This table contains calculated values of volume per atom, density, minimum direct gap and effective hole mass for 10 crystals that contain arsenic. The calculations used PBEsol and were carried out in VASP.

\begin{tabular}{lrrrrr}
\hline
crystal & structure & volume per atom (Å³) & density (g/cm³) & minimum direct gap (eV) & hole mass (mₑ) \\
\hline
Al4AsP3 & I-42m & 21.05 & 2.72 & 1.40 & 0.32 \\
Ga6AsP5 & P3m1 & 20.51 & 4.37 & 1.26 & 0.21 \\
BaMg2AsP & P4mm & 28.34 & 3.42 & 1.17 & 0.49 \\
K4Ag2BiAs & Amm2 & 31.91 & 4.27 & 1.16 & 1.50 \\
AlGa4As4P & R3m & 22.19 & 4.76 & 0.80 & 0.13 \\
B5Sb4As & R3m & 17.08 & 5.99 & 0.79 & 0.21 \\
Ga3AlAs4 & Pm & 22.73 & 4.89 & 0.62 & 0.12 \\
CaZn2As2 & P-3m1 & 20.40 & 5.22 & 0.44 & 0.14 \\
AlGaSbAs & R3m & 25.72 & 4.74 & 0.38 & 0.11 \\
Al2Ga3Sb3As2 & Cm & 26.27 & 4.92 & 0.32 & 0.08 \\
\hline
\end{tabular}

- Of all entries, B5Sb4As has the highest density, 5.99 g/cm³, and Al4AsP3 the lowest, 2.72 g/cm³.
- Crystals with a larger minimum direct gap mostly have a lower density.
- The tendency does not hold for B5Sb4As compared with AlGaSbAs. Although the minimum direct gap of B5Sb4As is larger (0.79 eV against 0.38 eV), its density, 5.99 g/cm³, is higher than the 4.74 g/cm³ of AlGaSbAs.